**Calculated electronic permittivity and band gap of crystals that contain nitrogen**

For 10 crystals that contain nitrogen, the electronic permittivity and band gap were calculated with LDA, using VASP 6.6.1, and the results are collected in the following table. The crystal structures had been relaxed beforehand with r2SCAN. The column of mean atomic mass is obtained from the formula of each crystal rather than from the calculations.

```
crystal,structure,electronic relative permittivity,band gap (eV),mean atomic mass (u)
Ag2AsPN4,I-4,6.64,1.3,47.21
HfZnGa2N4,I-42m,6.44,2.2,54.92
Mg3N2,R-3c,6.02,1.4,20.19
Mg2ZnC3N6,C2/m,3.84,2.8,19.51
Si3N4,P6_3/m,4.26,4.2,20.04
MgZn2C3N6,C2/m,4.38,2.3,22.93
CdCN2,R-3m,4.59,2.2,38.11
B2PN,R3m,7.67,0.3,16.65
AgPN2,I-42d,6.10,1.9,41.71
CuBC4N4,P-43m,3.18,3.3,17.84
```

Of the crystals listed, B2PN has the highest electronic permittivity, at 7.67, and CuBC4N4 the lowest electronic permittivity, at 3.18. As a rule, though with some exceptions, the crystals with a larger band gap are those with a lower electronic permittivity. HfZnGa2N4 departs from this tendency. Its band gap is larger than that of Mg3N2 (2.2 eV against 1.4 eV), yet its electronic permittivity is higher (6.44 against 6.02). Separating out the 4 crystals that contain carbon gives a mean electronic permittivity of 4.00 for this group and 6.19 for the others.